**Calculated net spin moment per atom and band gap on the k-point mesh for crystals of three elements**

This table contains calculated values of the net spin moment per atom and band gap on the k-point mesh for 16 crystals of three elements. The calculations were made with PBE+U in VASP. Gaps under 0.1 eV are given as zero.

| crystal | structure | net moment per atom (μB) | gap on the k-point mesh (eV) |
|---|---|---|---|
| Mn2Au5O6 | P-31m | 0.000 | 0.00 |
| MnNi2O4 | spinel | 1.000 | 0.00 |
| SrV2F10 | C2 | 0.000 | 2.14 |
| GdMn8Fe4 | I4/mmm | 0.237 | 0.00 |
| Mn2Ge2O7 | C2/m | 0.727 | 0.73 |
| Cr2SnO6 | Aea2 | 0.444 | 0.53 |
| GdCo9Ge2 | I4_1/amd | 0.249 | 0.00 |
| Na2V9O19 | C2/m | 0.300 | 0.00 |
| FeI2O6 | P2_1 | 0.000 | 2.38 |
| Gd4Pd4Ge3 | C2/c | 2.670 | 0.00 |
| NiCu2F4 | Imma | 0.297 | 0.00 |
| V3Cr2O9 | Cc | 0.643 | 1.10 |
| GdTl9Te6 | I4/m | 0.438 | 0.62 |
| Gd5AgS8 | I-4 | 0.500 | 1.54 |
| FeAs2F12 | I-42d | 0.267 | 3.00 |
| Rb4EuCl6 | R-3c | 0.636 | 2.54 |

No clear relation between the net spin moment per atom and the band gap on the k-point mesh is seen in this table. Despite almost equal values of net spin moment per atom, 0.643 μB for V3Cr2O9 and 0.636 μB for Rb4EuCl6, the band gap on the k-point mesh is 1.10 eV for the one and 2.54 eV for the other.